# Calculated bulk modulus, Young's modulus, elastic constant C11 and elastic constant C44 of crystals of two elements

The table below lists the bulk modulus, Young's modulus, elastic constant C11 and elastic constant C44 of 13 crystals of two elements, all calculated at the AM05 level with Quantum ESPRESSO 7.5.

| crystal | bulk modulus (GPa) | Young's modulus (GPa) | C11 (GPa) | C44 (GPa) |
|---|---|---|---|---|
| TiO2 (fluorite) | 267.2 | 240.2 | 634.9 | 31.4 |
| ZrO2 (fluorite) | 250.5 | 290.3 | 546.5 | 67.1 |
| ScN (rock salt) | 208.6 | 393.5 | 420.2 | 170.9 |
| WO3 (P4/nmm) | 170.0 | 241.5 | 344.0 | 58.4 |
| AlRu (CsCl type) | 222.8 | 302.5 | 342.9 | 142.9 |
| InN (rock salt) | 174.3 | 256.2 | 278.8 | 121.9 |
| ScAs (rock salt) | 92.0 | 140.5 | 213.2 | 40.6 |
| CdO (rock salt) | 139.5 | 125.3 | 202.7 | 45.8 |
| Al2Pt (antifluorite) | 140.1 | 112.9 | 186.3 | 46.5 |
| LiPt (CsCl type) | 123.3 | 145.5 | 169.7 | 76.7 |
| PtSn2 (fluorite) | 106.7 | 77.4 | 151.8 | 24.8 |
| SnSe (rock salt) | 53.6 | 80.4 | 141.7 | 19.0 |
| LiAg (CsCl type) | 47.1 | 36.5 | 49.8 | 35.3 |

Of the crystals in the table, TiO2 has the highest bulk modulus, at 267.2 GPa, and LiAg the lowest, at 47.1 GPa. The bulk modulus and the elastic constant C11 broadly rise together: where the one is higher, the other is usually higher as well. The tendency does not hold for Al2Pt and ScAs. Although the bulk modulus of Al2Pt is higher (140.1 GPa as against 92.0 GPa), its elastic constant C11 of 186.3 GPa is lower than the 213.2 GPa of ScAs. Averaged over the 4 crystals that contain oxygen, the bulk modulus is 206.8 GPa, compared with 129.8 GPa for the others.